Results for crystals of space group F-43m: Fermi velocity and density of states near the Fermi level

In Elk, we ran PBE calculations on 15 crystals of space group F-43m. The table holds the resulting Fermi velocity and density of states near the Fermi level. The crystal structures were relaxed beforehand with PBEsol, a different method from the one used for these calculations. The column with the mean atomic mass was not calculated in the simulations but taken from the formula of each crystal.

| crystal | mean Fermi velocity (×10⁵ m/s) | DOS within 0.2 eV of the Fermi level (states/eV per atom) | mean atomic mass (u) |
|---|---|---|---|
| TiAlAgPd | 2.4 | 0.55 | 72 |
| TiAlWMo | 2.5 | 1.02 | 89 |
| TiAgPdSi | 2.6 | 0.64 | 73 |
| YMgScOs | 4.0 | 0.68 | 87 |
| LaYMgOs | 4.3 | 0.72 | 111 |
| Li2InRh | 7.6 | 0.35 | 58 |
| Li2GaRh | 7.9 | 0.33 | 47 |
| Li2AlRh | 7.9 | 0.33 | 36 |
| Li2GaIr | 8.2 | 0.29 | 69 |
| Li2AlPd | 8.5 | 0.37 | 37 |
| Li2GaPd | 8.6 | 0.36 | 48 |
| Li2GaPt | 8.6 | 0.34 | 70 |
| Li2AlAg | 10.0 | 0.32 | 37 |
| Li2GaAu | 10.4 | 0.30 | 70 |
| Cu2AgSn | 12.3 | 0.22 | 88 |

The Fermi velocity and the density of states near the Fermi level tend to move in opposite directions in this table, although not every pair of crystals follows the pattern. Not every pair fits. Take Li2GaPd (Fermi velocity 8.6 ×10⁵ m/s, density of states near the Fermi level 0.36 states/eV per atom) and Li2GaRh (Fermi velocity 7.9 ×10⁵ m/s, density of states near the Fermi level 0.33 states/eV per atom): Li2GaPd has the higher Fermi velocity, yet its density of states near the Fermi level is higher. Likewise, LaYMgOs has a higher Fermi velocity than TiAlAgPd (4.3 ×10⁵ m/s and 2.4 ×10⁵ m/s), although the density of states near the Fermi level of LaYMgOs, 0.72 states/eV per atom, is higher than the 0.55 states/eV per atom found for TiAlAgPd. Averaged over the 3 crystals that contain titanium, the Fermi velocity comes to 2.5 ×10⁵ m/s. The other crystals average 8.2 ×10⁵ m/s. Of all crystals in the table, Cu2AgSn has the highest Fermi velocity (12.3 ×10⁵ m/s), and TiAlAgPd has the lowest Fermi velocity (2.4 ×10⁵ m/s).